**Table of formation energy and lattice parameter a for crystals of space group P6_3mc that contain oxygen**

We calculate the formation energy and lattice parameter a of 6 crystals of space group P6_3mc that contain oxygen. We use LDA and run the calculations in VASP 6.6.1. The table below shows the results. We list the mean atomic mass for comparison. It comes from the formula, not from the calculations.

| crystal | mean atomic mass (u) | formation energy (eV/atom) | a (Å) |
|---|---|---|---|
| NbSeO | 63 | -1.690 | 3.1694 |
| Mg2ZnO3 | 27 | -2.570 | 3.2412 |
| Li2SO | 15 | -1.336 | 3.5453 |
| Li2SeO | 27 | -1.167 | 3.6121 |
| Na2SeO | 35 | -0.999 | 4.1517 |
| K2SeO | 43 | -1.143 | 4.6395 |

The lattice parameter a of K2SeO is 4.6395 Å. This is the largest value here. The smallest value belongs to NbSeO, at 3.1694 Å. Crystals with a higher formation energy mostly have a larger lattice parameter a as well. Mg2ZnO3 has a formation energy of -2.570 eV/atom and a lattice parameter a of 3.2412 Å. NbSeO has a higher formation energy, -1.690 eV/atom. Its lattice parameter a, 3.1694 Å, is nonetheless smaller. This pair goes against the trend. Follow one element down its group: Li2SeO 3.6121 Å, Na2SeO 4.1517 Å, K2SeO 4.6395 Å. The lattice parameter a rises at each step.